## Computed values of Debye temperature and Young's modulus for crystals of space group C2/m that contain germanium

The table below lists the Debye temperature and Young's modulus of 8 crystals of space group C2/m that contain germanium, all calculated with PET-OMat-S in UPET.

```
crystal     elastic Debye temperature (K)  Young's modulus (GPa)
Pt4SiGe                             253.5                    150
Pt6Si3Ge                            287.3                    175
Ge8Se5S3                            302.0                     83
MnGeS2                              362.2                     91
Ge3Pb                               210.9                     60
Ge3C                                427.5                    152
Mo3Si4Ge2                           615.5                    347
W2MoSi4Ge2                          530.8                    345
```

Mo3Si4Ge2 stands out with the highest Young's modulus in the table (347 GPa), while the lowest Young's modulus belongs to Ge3Pb (60 GPa). Crystals with a higher Young's modulus tend to have a higher Debye temperature as well, although the trend is not strict.

Not every pair follows this pattern. Compare Pt4SiGe and Ge8Se5S3: Pt4SiGe has the higher Young's modulus, 150 GPa to 83 GPa, and still its Debye temperature, 253.5 K, is lower than the 302.0 K of Ge8Se5S3. A similar Young's modulus does not guarantee a similar Debye temperature. Pt4SiGe has 150 GPa and Ge3C has 152 GPa, yet their Debye temperature values are 253.5 K and 427.5 K. Averaged over the 4 crystals that contain silicon, the Young's modulus is 254 GPa. For the remaining crystals the average is 96 GPa.